### Calculated effective electron mass, volume per atom and effective hole mass for crystals of space group Imm2

For this report, 16 crystals of space group Imm2 were studied. Their effective electron mass, volume per atom and effective hole mass, as calculated with r2SCAN in VASP 6.6.1, are shown in the table.

| crystal | electron mass (mₑ) | volume per atom (Å³) | hole mass (mₑ) |
|---|---|---|---|
| Ga5Sb3P2 | 0.1 | 25.07 | 0.11 |
| Al3Ga2Sb4As | 0.1 | 27.87 | 0.15 |
| Cd4HgSe5 | 0.1 | 29.06 | 0.20 |
| Cd3Te2Se | 0.1 | 33.02 | 0.22 |
| MgCdHgTe3 | 0.1 | 34.82 | 0.23 |
| AlGaIn3P5 | 0.1 | 23.44 | 0.23 |
| GaB2P3 | 0.3 | 14.13 | 0.27 |
| B3P2N | 0.4 | 9.62 | 0.28 |
| Al2GaP2N | 0.3 | 16.76 | 0.35 |
| Mg6Zn2Te7Se | 0.8 | 25.84 | 0.38 |
| YAl3InN5 | 0.5 | 10.47 | 0.49 |
| MgZnW2N4 | 0.6 | 9.80 | 0.50 |
| MgCd2S3 | 0.2 | 24.43 | 0.52 |
| SiGeSn2O8 | 0.3 | 10.36 | 1.39 |
| Mg2Cd3O5 | 0.2 | 14.34 | 1.61 |
| ZrHfSi2O8 | 1.3 | 10.22 | 1.76 |

ZrHfSi2O8 has the largest effective hole mass in the table (1.76 mₑ), while the smallest effective hole mass belongs to Ga5Sb3P2 (0.11 mₑ). The effective electron mass and the effective hole mass seem to follow each other: in most cases, a crystal with a larger effective electron mass also has a larger effective hole mass. Mg6Zn2Te7Se and Mg2Cd3O5 go against this tendency. Mg6Zn2Te7Se has the larger effective electron mass of the two (0.8 mₑ against 0.2 mₑ), but its effective hole mass (0.38 mₑ) is smaller than that of Mg2Cd3O5 (1.61 mₑ). A further exception is B3P2N. Its effective electron mass is larger than that of MgCd2S3 (0.4 mₑ compared with 0.2 mₑ), yet its effective hole mass (0.28 mₑ) is smaller than that of MgCd2S3 (0.52 mₑ). Taking only the 3 crystals that contain oxygen, the mean effective hole mass comes out as 1.59 mₑ, compared with 0.30 mₑ for the remaining ones.